Below are 14 crystals that contain gallium with their elastic constant C44 and elastic constant C11, as calculated using UPET with PET-OMat-S.

| crystal | structure | C44 (GPa) | C11 (GPa) |
|---|---|---|---|
| GaInSb2 | P-4m2 | 28.13 | 71.1 |
| TbYGa4 | P6/mmm | 57.25 | 163.6 |
| GaIn2BSb4 | R3m | 20.28 | 68.4 |
| Al2Ga3SbAs4 | R3m | 32.48 | 113.3 |
| GaAuTe2 | R-3m | 32.24 | 87.8 |
| YGaN2 | P-6m2 | 85.63 | 171.2 |
| Cr4AlGa | P4/nmm | 93.04 | 203.5 |
| Mg6Zn2GaN | P4/mmm | 6.60 | 89.6 |
| MnGa2GeO6 | P-6m2 | 45.99 | 203.6 |
| V2GaC | R3m | 132.82 | 312.0 |
| MgGa2AgGe2 | P3m1 | 12.73 | 55.2 |
| Ga3B2N5 | I-4m2 | 160.98 | 433.1 |
| GaCuSi | half-Heusler | 16.70 | 95.3 |
| Nb8GaNi2Si | P422 | 88.70 | 266.6 |

Where elastic constant C44 is higher, elastic constant C11 is usually higher too. Against the tendency, GaIn2BSb4 shows a higher elastic constant C44 than Mg6Zn2GaN (20.28 GPa vs. 6.60 GPa), while its elastic constant C11 is lower (68.4 GPa vs. 89.6 GPa). Elastic constant C44 ranges from 6.60 GPa for Mg6Zn2GaN up to 160.98 GPa for Ga3B2N5.

Calculations of this kind do not show whether all of these crystals can be made, and some exist only on paper.